The table below lists the surface energy and mean nearest-neighbour distance of 10 films with (110) faces, all of which I calculated with PET-OMat-S in UPET.

| crystal | crystal structure | film | surface energy (J/m²) | mean nearest-neighbour distance (Å) |
|---|---|---|---|---|
| Ca(110) | fcc | 5.8 Å | 0.47 | 3.82 |
| PbBi(110) | P4/mmm | 7.5 Å | 0.28 | 3.48 |
| Na3Bi(110) | Fm-3m | 5.4 Å | 0.25 | 3.19 |
| NbTe4(110) | P4/mcc | 14.0 Å | 0.09 | 2.87 |
| LiPd(110) | CsCl type | 8.3 Å | 1.00 | 2.57 |
| NbCoSn(110) | half-Heusler | 10.4 Å | 1.91 | 2.51 |
| Al5Ni3Cu2(110) | P4/mmm | 4.1 Å | 1.35 | 2.48 |
| MnCo3(110) | P4/mmm | 5.9 Å | 2.27 | 2.39 |
| HfTiN2(110) | P4/mmm | 8.8 Å | 1.08 | 2.13 |
| MgHfN2(110) | I-42d | 3.4 Å | 1.66 | 1.96 |

The mean nearest-neighbour distance ranges from 1.96 Å for MgHfN2(110) to 3.82 Å for Ca(110). Crystals with a larger mean nearest-neighbour distance mostly have a lower surface energy, though this is a tendency and not a strict rule. I noticed at least one case that does not fit. With 3.82 Å, the mean nearest-neighbour distance of Ca(110) is larger than the 2.87 Å of NbTe4(110), but the surface energy of Ca(110) is higher, at 0.47 J/m² against 0.09 J/m².